Minimum direct gap and ionisation energy of films with (010) faces

Below are the minimum direct gap and ionisation energy of 12 films with (010) faces. They were calculated with PBE. The program was Quantum ESPRESSO.

| crystal | crystal structure | film | minimum direct gap (eV) | ionisation energy (eV) |
|---|---|---|---|---|
| SiGeO4(010) | P2_12_12 | 9.4 Å | 3.167 | 7.351 |
| Ti2N2O(010) | Cc | 10.3 Å | 1.716 | 6.295 |
| LiPbIO(010) | C2/m | 6.1 Å | 2.837 | 5.643 |
| Ba2TaBiO6(010) | C2/m | 6.1 Å | 2.953 | 5.202 |
| InSbTe3(010) | Cc | 12.2 Å | 0.930 | 5.085 |
| Na3Ag2F5(010) | Immm | 7.3 Å | 1.592 | 5.079 |
| CdSn2Te2Se(010) | P2_1/m | 4.4 Å | 1.081 | 4.970 |
| Sn2Pb3S5(010) | C2/m | 4.2 Å | 1.709 | 4.802 |
| GaIn5As6(010) | Cm | 19.4 Å | 0.261 | 4.788 |
| AlInCu2O4(010) | C2/m | 4.6 Å | 0.414 | 4.729 |
| SiGe(010) | Pmm2 | 21.8 Å, H-capped | 0.879 | 4.456 |
| AlGa2As2N(010) | Imm2 | 7.7 Å | 0.163 | 4.410 |

In most cases, the crystal with the larger minimum direct gap also has the higher ionisation energy. Sn2Pb3S5(010) and InSbTe3(010) go against this tendency. The minimum direct gap of Sn2Pb3S5(010) is larger, at 1.709 eV against 0.930 eV. Yet its ionisation energy is lower, at 4.802 eV against 5.085 eV. Ti2N2O(010) has a minimum direct gap of 1.716 eV, close to the 1.709 eV of Sn2Pb3S5(010). Its ionisation energy of 6.295 eV is clearly apart from the 4.802 eV of Sn2Pb3S5(010).